**Calculated mean nearest-neighbour distance and lattice parameter c of crystals of space group P-62m that contain palladium**

For 17 crystals of space group P-62m that contain palladium, we calculated mean nearest-neighbour distance and lattice parameter c with PBEsol, using VASP 6.6.1. The results are given in the following table. Note on the table: the mean atomic mass follows from the formula and is not an output of the calculations.

```
crystal      mean nearest-neighbour distance (Å)  c (Å)  mean atomic mass (u)
CoPdSi                                      2.33   3.59                  64.5
CuPdP                                       2.37   3.75                  67.0
Zr3Cu3PdSi2                                 2.50   3.97                  69.7
TiPdGe                                      2.55   3.69                  75.6
PdRuSi                                      2.40   3.67                  78.5
Zr3Pd4Si2                                   2.56   3.78                  83.9
Pd6Si2Ge                                    2.47   3.45                  85.3
GaPd2                                       2.58   2.91                  94.2
Pd2Ge                                       2.52   3.44                  95.2
Pd5Mo                                       2.72   4.43                 104.7
TaPdSi                                      2.49   3.79                 105.2
PdWSi                                       2.42   3.87                 106.1
PdIrSi                                      2.41   3.69                 108.9
PdPtP                                       2.37   3.73                 110.8
PdWGe                                       2.47   3.95                 121.0
NdCdPd                                      2.89   4.06                 121.0
PdPt6Si2                                    2.49   3.53                 148.1
```

The lattice parameter c does not follow the mean nearest-neighbour distance in any evident way for this set of crystals. Although Zr3Pd4Si2 and GaPd2 are very close in mean nearest-neighbour distance, at 2.56 Å and 2.58 Å, their values of the lattice parameter c, 3.78 Å and 2.91 Å, are clearly apart.